# Point defects in crystals that contain oxygen: maximum atomic spin moment and gap between filled and empty levels

For 8 point defects in crystals that contain oxygen, maximum atomic spin moment and gap between filled and empty levels were computed with GPAW at the PBE level and are collected below.

| crystal | crystal structure | defect | max. spin moment of an atom (μB) | gap between filled and empty levels (eV) |
|---|---|---|---|---|
| ZnO | I4/mmm | 25% Fe, −0.8% biaxial strain in the (001) plane | 3.5 | 0.00 |
| MgZn2CdO4 | Pm | 25% Cu | 0.6 | 0.00 |
| TiVO3 | R-3 | Mn-doped, cell of 40 atoms | 4.0 | 0.26 |
| YScB2O6 | R-3 | B vacancy, cell of 39 atoms | 0.4 | 0.00 |
| InNi2SbO6 | R3 | 25% Zn | 1.6 | 0.13 |
| GeO2 | I4_1/amd | Ge vacancy, cell of 29 atoms | 0.4 | 0.00 |
| NbPO5 | P4/nmm | Nb vacancy, cell of 27 atoms | 1.0 | 0.00 |
| YScTa2O8 | P2 | P-doped, cell of 24 atoms | 0.3 | 0.35 |

The largest maximum atomic spin moment in the table belongs to Mn-doped TiVO3 (4.0 μB), the smallest to P-doped YScTa2O8 (0.3 μB). The tabulated values show no consistent link between maximum atomic spin moment and gap between filled and empty levels.